# Table of maximum zone-centre phonon frequency without LO shift and volume per atom for crystals that contain cobalt

MACE 0.3.16 was used to calculate maximum zone-centre phonon frequency without LO shift and volume per atom at the MACE-MPA-0 level for 13 crystals that contain cobalt, and the table reports the values obtained.

| crystal | structure | max. phonon at Γ, no LO shift (cm⁻¹) | volume per atom (Å³) |
|---|---|---|---|
| FeCo2Ni | C2/m | 271.8 | 11.3 |
| MnCo2Ni2Pt2Ru | P4/mmm | 250.1 | 13.1 |
| CoIr5Si2Ge | Pm | 406.5 | 13.7 |
| TaNbCo4 | R-3m | 325.6 | 12.8 |
| CoNiSi2P2 | R3m | 305.6 | 13.1 |
| CoCu3 | C2/c | 237.2 | 11.7 |
| Al2CoAg | P4/mmm | 344.2 | 13.8 |
| Fe2CoNi | I4/mmm | 222.8 | 11.5 |
| Co6SiGeSn | P-6 | 362.1 | 12.7 |
| Co3Ni3Si2Ge | Pm | 433.2 | 11.5 |
| Al2CoCu | P3m1 | 334.1 | 13.4 |
| MnCoNiRu | Pmmm | 231.8 | 12.1 |
| TaCoRu2 | P4/mmm | 179.8 | 14.0 |

The highest maximum zone-centre phonon frequency without LO shift in the table belongs to Co3Ni3Si2Ge (433.2 cm⁻¹), the lowest to TaCoRu2 (179.8 cm⁻¹). From these data, no systematic connection between volume per atom and maximum zone-centre phonon frequency without LO shift can be stated. Mean maximum zone-centre phonon frequency without LO shift: 400.6 cm⁻¹ for the 3 crystals that contain germanium, 270.3 cm⁻¹ for the remaining crystals.